This table holds the calculated change in volume per atom and distance to the site's neighbours of 8 point defects in crystals that contain germanium. The calculations were done in VASP 6.6.1 at the PBEsol level.

| crystal | crystal structure | defect | change in volume (%) | mean distance to neighbours (Å) |
|---|---|---|---|---|
| Si3Ge5Sn2 | C2 | 10% C | −6.10 | 2.1062 |
| Si5GeC4 | Cm | 25% N | −1.44 | 1.9152 |
| Ge3Sn | P-4m2 | 16.7% Al | 0.56 | 2.5052 |
| Si3Ge2Sn | P3m1 | 25% Pb | 0.70 | 2.6149 |
| Si9Ge | Cm | Al-doped, cell of 30 atoms | 0.83 | 2.4311 |
| Si7Ge | P-43m | Sn-doped, cell of 32 atoms | 1.46 | 2.5352 |
| SiGe7 | R3 | 14.3% Sb | 5.28 | 2.7002 |
| CdGeO3 | R-3 | 25% Sb | 7.43 | 2.6061 |

In most cases, the crystal with the larger change in volume per atom also has the larger distance to the site's neighbours. Sn-doped Si7Ge and Si3Ge2Sn with 25% Pb go against this tendency. With a change in volume per atom of 1.46 %, Sn-doped Si7Ge is above Si3Ge2Sn with 25% Pb (0.70 %), while the distance to the site's neighbours of Sn-doped Si7Ge, 2.5352 Å, is smaller than that of Si3Ge2Sn with 25% Pb, 2.6149 Å. SiGe7 with 14.3% Sb has the largest distance to the site's neighbours of all entries (2.7002 Å), while Si5GeC4 with 25% N has the smallest (1.9152 Å).